Below you'll find work function and interlayer binding energy for 6 sheets that contain sulfur. These are calculated values. I used VASP with PBE+D3(BJ).

| crystal | form | work function (eV) | binding energy of the two layers (J/m²) |
|---|---|---|---|
| NbS2 | parallel, S over S | 6.08 | 0.38 |
| VS2 | turned 180°, S over V | 5.96 | 0.54 |
| TiS2 | parallel, S over a deeper S | 5.81 | 0.50 |
| MnS2 | parallel, S over Mn | 5.68 | 0.34 |
| TaS2 | parallel, S over a deeper S | 5.09 | 0.56 |
| Ta2SiS2 | turned 180°, S over S | 5.06 | 0.39 |

There is no clear trend between work function and interlayer binding energy in these crystals. Ta2SiS2 has the smallest work function here, 5.06 eV. At the other end is NbS2, with 6.08 eV. TaS2 and Ta2SiS2 are close in work function (5.09 eV, 5.06 eV) but not in interlayer binding energy (0.56 J/m², 0.39 J/m²).